UPET calculations with PET-OMat-S gave the elastic constant C44, shear modulus and Poisson's ratio of the 10 crystals of space group Fm-3m in the table.

| crystal | C44 (GPa) | shear modulus (GPa) | Poisson's ratio |
|---|---|---|---|
| Ba2TaAlO6 | 123.75 | 90 | 0.27 |
| GaFe3 | 123.61 | 38 | 0.34 |
| Mn8N | 121.21 | 100 | 0.21 |
| AlMo3 | 87.14 | 55 | 0.38 |
| Ba2MnWO6 | 72.66 | 61 | 0.28 |
| Sr2GaBiO6 | 67.87 | 70 | 0.27 |
| InCu6Sn | 50.28 | 31 | 0.36 |
| CrAu7 | 28.25 | 20 | 0.39 |
| Cs2NaCoF6 | 23.25 | 16 | 0.30 |
| Ga7Mo | 2.03 | 7 | 0.46 |

A higher Poisson's ratio generally goes with a lower shear modulus here, though not in every case. An exception: AlMo3 has a higher Poisson's ratio than Cs2NaCoF6 (0.38 against 0.30), yet its shear modulus is higher (55 GPa against 16 GPa). Averaged over the 3 crystals that contain oxygen, the Poisson's ratio is 0.27, against 0.35 for the rest.